Data set of formation energy, elastic constant C11 and Poisson's ratio for crystals of space group P3m1 that contain nitrogen

Each row of the table is one of 13 crystals of space group P3m1 that contain nitrogen, and the columns give the formation energy, elastic constant C11 and Poisson's ratio. All values come from calculations with PET-OMat-S, run in UPET.

```
crystal     formation energy (eV/atom)  C11 (GPa)  Poisson's ratio
V4WCN4                          -0.888      627.6             0.23
TaCrMo4N6                       -0.566      471.6             0.25
Hf5NbCN5                        -1.556      438.7             0.26
Hf2NbMoN4                       -1.028      406.7             0.27
TaVN                            -0.873      395.0             0.32
HfMoN                           -0.829      380.4             0.30
ZrHf2MoN4                       -1.155      377.5             0.29
TiNbN                           -1.109      371.1             0.32
Al4GaBN6                        -1.093      286.9             0.34
Ga3InN4                         -0.324      265.0             0.25
AlGaIn6N8                       -0.200      221.9             0.29
YGaN2                           -0.877      169.9             0.38
Al2In4P3N3                      -0.156      117.4             0.34
```

Crystals with a higher Poisson's ratio mostly have a lower elastic constant C11, though not in every case. Compare TaVN with Ga3InN4. Although TaVN has the higher Poisson's ratio (0.32, against 0.25 for Ga3InN4), its elastic constant C11 of 395.0 GPa is higher than the 265.0 GPa of Ga3InN4. For the 3 crystals in the table that contain indium, the elastic constant C11 averages 201.4 GPa, while the remaining crystals average 392.5 GPa. Of all crystals in the table, V4WCN4 has the highest elastic constant C11 (627.6 GPa) and Al2In4P3N3 the lowest (117.4 GPa).